**Calculated density, bulk modulus, band gap and formation energy of crystals of space group C2/m**

This table presents the density, bulk modulus, band gap and formation energy of 10 crystals of space group C2/m. The values were computed with PBEsol using the unnamed plane-wave code.

```
crystal     density (g/cm³)  bulk modulus (GPa)  band gap (eV)  formation energy (eV/atom)
Zr3Ti4N7              6.398               273.8           0.00                       -1.87
NbW4Mo               16.116               293.5           0.00                       -0.06
GeSn                  7.041                64.2           0.00                        0.08
Ti3NbMn4              7.284               209.9           0.00                       -0.27
Pt4SiGe              15.381               215.7           0.00                       -0.57
Sc3Al2GaN6            4.702               218.6           0.69                       -1.37
YGa4N5                6.937               188.4           1.50                       -0.45
Na2Ag3Cl5             4.359                41.4           1.59                       -0.99
Cs3LaLu2S6            5.280                44.7           2.04                       -1.87
Na3ClF2               2.519                34.2           4.87                       -2.35
```

Among the crystals in the table, NbW4Mo has the highest bulk modulus, at 293.5 GPa, while Na3ClF2 has the lowest, at 34.2 GPa. A higher bulk modulus is usually accompanied by a smaller band gap in this table. An exception is Sc3Al2GaN6 compared with GeSn. Its bulk modulus is higher: 218.6 GPa versus 64.2 GPa. Its band gap is larger: 0.69 eV versus 0.00 eV. A mean bulk modulus of 226.9 GPa is found for the 3 entries that contain nitrogen, against 129.1 GPa for the rest of the table.